The table below lists the defect formation energy and maximum shift of a host atom of 9 carbon interstitials in crystals that contain carbon, as calculated with MACE-MPA-0 in MACE 0.3.16.

```json
[
  {"crystal": "Ti4TaC4", "crystal structure": "I4/m", "defect": "C interstitial, cell of 37 atoms", "defect formation energy (eV)": -1.86, "max. shift of a host atom (Å)": 0.088},
  {"crystal": "Ge3C", "crystal structure": "P6_3mc", "defect": "C interstitial, cell of 33 atoms", "defect formation energy (eV)": -0.09, "max. shift of a host atom (Å)": 0.637},
  {"crystal": "Hf4BC3", "crystal structure": "Pm-3m", "defect": "C interstitial, cell of 33 atoms", "defect formation energy (eV)": 0.54, "max. shift of a host atom (Å)": 2.298},
  {"crystal": "Hf2CO", "crystal structure": "R-3m", "defect": "C interstitial, cell of 29 atoms", "defect formation energy (eV)": 0.58, "max. shift of a host atom (Å)": 2.038},
  {"crystal": "VAlC2", "crystal structure": "P6_3mc", "defect": "C interstitial, cell of 33 atoms", "defect formation energy (eV)": 0.87, "max. shift of a host atom (Å)": 0.961},
  {"crystal": "Si4GeC", "crystal structure": "P3m1", "defect": "C interstitial, cell of 25 atoms", "defect formation energy (eV)": 1.51, "max. shift of a host atom (Å)": 0.575},
  {"crystal": "Nb2CS", "crystal structure": "P6_3/mmc", "defect": "C interstitial, cell of 33 atoms", "defect formation energy (eV)": 2.93, "max. shift of a host atom (Å)": 0.681},
  {"crystal": "ZnCdC2O6", "crystal structure": "R-3", "defect": "C interstitial, cell of 41 atoms", "defect formation energy (eV)": 3.87, "max. shift of a host atom (Å)": 0.927},
  {"crystal": "TiC", "crystal structure": "rock salt", "defect": "C interstitial, cell of 33 atoms", "defect formation energy (eV)": 5.06, "max. shift of a host atom (Å)": 0.409}
]
```

Within this set of crystals, the maximum shift of a host atom shows no evident dependence on the defect formation energy. At 5.06 eV, the defect formation energy of the C interstitial in TiC is the highest in this set. That of the C interstitial in Ti4TaC4, at -1.86 eV, is the lowest. The energies listed are for neutral defects, where atoms are exchanged with the pure elements.